Table of mean nearest-neighbour distance and density for crystals of space group P6/mmm

For 16 crystals of space group P6/mmm, the mean nearest-neighbour distance and density were calculated with r2SCAN+rVV10, using VASP 6.6.1, and are given in the following table. The mean atomic mass is determined by the formula alone and requires no calculation.

| crystal | mean nearest-neighbour distance (Å) | mean atomic mass (u) | density (g/cm³) |
|---|---|---|---|
| VB2 | 1.91 | 24.2 | 5.18 |
| MnB2 | 1.92 | 25.5 | 5.39 |
| TaB2 | 2.00 | 67.5 | 12.30 |
| Li3N | 2.01 | 8.7 | 1.33 |
| NbB2 | 2.01 | 38.2 | 6.80 |
| HfB2 | 2.04 | 66.7 | 11.27 |
| Li3As | 2.52 | 23.9 | 1.86 |
| LaGa2Pt3 | 2.68 | 143.9 | 13.17 |
| CuSn | 2.70 | 91.1 | 8.01 |
| SrPd5 | 2.76 | 103.3 | 9.33 |
| KIn9Co2 | 2.77 | 99.2 | 7.13 |
| BaPd5 | 2.78 | 111.6 | 9.70 |
| SnSb | 3.06 | 120.2 | 7.20 |
| InSb2 | 3.10 | 119.4 | 7.21 |
| InBi2 | 3.27 | 177.6 | 9.60 |
| RbLi4La | 3.31 | 42.0 | 1.90 |

Crystals with a higher mean atomic mass tend to have a larger mean nearest-neighbour distance as well. An exception is LaGa2Pt3 compared with RbLi4La. Although LaGa2Pt3 has the higher mean atomic mass, 143.9 u against 42.0 u, its mean nearest-neighbour distance of 2.68 Å is smaller than the 3.31 Å of RbLi4La.